None of the numbers below were measured. The ionisation energy and electron affinity of these 14 films that contain germanium were calculated with optB86b-vdW in VASP 6.6.1. The crystal structures were relaxed beforehand with PBEsol, a different method from the one used for these values.

| crystal | crystal structure | film | ionisation energy (eV) | electron affinity (eV) |
|---|---|---|---|---|
| SiGeSn2(11-20) | R3m | 4.3 Å, H-capped | 5.1 | 3.32 |
| Si2Ge3Sn(100) | I-4m2 | 4.0 Å, H-capped | 4.8 | 3.37 |
| Mg3Ge2O5(001) | – | 10 Å, Ge at the surface | 5.2 | 3.37 |
| SiGeSn(11-20) | P3m1 | 8.3 Å, H-capped | 4.7 | 3.66 |
| SiGe3(010) | Imm2 | 6.5 Å, H-capped | 4.7 | 3.86 |
| Ge2SnTe2Se(010) | Cm | 4.2 Å | 4.7 | 4.08 |
| Ge2TeS(11-20) | R3m | 4.0 Å | 5.0 | 4.09 |
| GeSnTe2(010) | Cm | 8.6 Å | 4.6 | 4.15 |
| Ti2Ni2SiGe(110) | – | 8 Å, Si at the surface | 4.2 | 4.16 |
| TiNiGe(110) | – | 8 Å, Ge at the surface | 4.3 | 4.22 |
| GeTe(11-20) | R3m | 22.9 Å | 4.8 | 4.32 |
| SnGeSiC(11-20) | R3m | 7.4 Å | 4.6 | 4.51 |
| GeSe2(110) | I-42d | 8.2 Å | 6.1 | 4.66 |
| Ge2SiN4(010) | P2_1/m | 7.6 Å | 6.1 | 5.16 |

In this set, the ionisation energy does not follow the electron affinity in any obvious way.